Listed below are the density of states near the Fermi level, work function and maximum atomic spin moment of 6 films that contain titanium. All values were calculated at the PBEsol+SOC level, with VASP 6.6.1 used throughout. Structural relaxation had been performed with PBEsol before the calculations reported here.

| crystal | crystal structure | film | DOS within 0.2 eV of the Fermi level (states/eV per atom) | work function (eV) | max. spin moment of an atom (μB) |
|---|---|---|---|---|---|
| TiCoGe(10-10) | P-62m | 5.3 Å | 1.12 | 3.941 | 0.7 |
| ZrTiCo(001) | – | 10 Å, Zr at the surface | 1.13 | 4.043 | 0.8 |
| Ti2Co(100) | I4/mmm | 11.8 Å | 1.17 | 3.853 | 0.5 |
| TiNbCo(001) | – | 10 Å, Nb at the surface | 1.34 | 4.506 | 0.8 |
| Ti2Co3Pt15(111) | – | 11 Å, Ti at the surface | 1.38 | 5.377 | 2.0 |
| TiVCo(001) | – | 10 Å, V at the surface | 1.47 | 3.772 | 1.6 |

The density of states near the Fermi level and the maximum atomic spin moment are found to rise together in most cases. Ti2Co(100) goes against this: its density of states near the Fermi level is higher than that of TiCoGe(10-10) (1.17 states/eV per atom against 1.12 states/eV per atom), yet its maximum atomic spin moment is smaller (0.5 μB against 0.7 μB). Of all entries, Ti2Co3Pt15(111) has the largest maximum atomic spin moment and Ti2Co(100) the smallest, with 2.0 μB and 0.5 μB respectively.